Calculated data: mean nearest-neighbour distance and basal-plane product of resistivity and mean free path of 9 crystals that contain carbon. Method: PBE. Program: GPAW.

```
crystal	structure	mean nearest-neighbour distance (Å)	basal-plane product of resistivity and mean free path (×10⁻¹⁶ Ω m²)
W2MoC3	R32	2.20	22.709
WMo2C3	R32	2.20	18.076
ZrTiC	R3m	2.18	12.507
TiWC	R3m	2.11	14.655
HfC2	P6/mmm	2.07	6.541
TiCrC	R3m	2.01	10.936
NbSiC2	P3m1	1.97	12.399
MoSiC2	P-4m2	1.95	7.637
TiC2	P6/mmm	1.85	8.312
```

There is a tendency here. Crystals with a larger basal-plane product of resistivity and mean free path usually have a larger mean nearest-neighbour distance. Compare NbSiC2 with HfC2. NbSiC2 has the larger basal-plane product of resistivity and mean free path (12.399 ×10⁻¹⁶ Ω m² against 6.541 ×10⁻¹⁶ Ω m²), but its mean nearest-neighbour distance is smaller (1.97 Å against 2.07 Å).

The mean basal-plane product of resistivity and mean free path is 18.480 ×10⁻¹⁶ Ω m² over the 3 crystals that contain tungsten. Over the others it is 9.722 ×10⁻¹⁶ Ω m². For basal-plane product of resistivity and mean free path, the top value is 22.709 ×10⁻¹⁶ Ω m², for W2MoC3. The bottom value is 6.541 ×10⁻¹⁶ Ω m², for HfC2.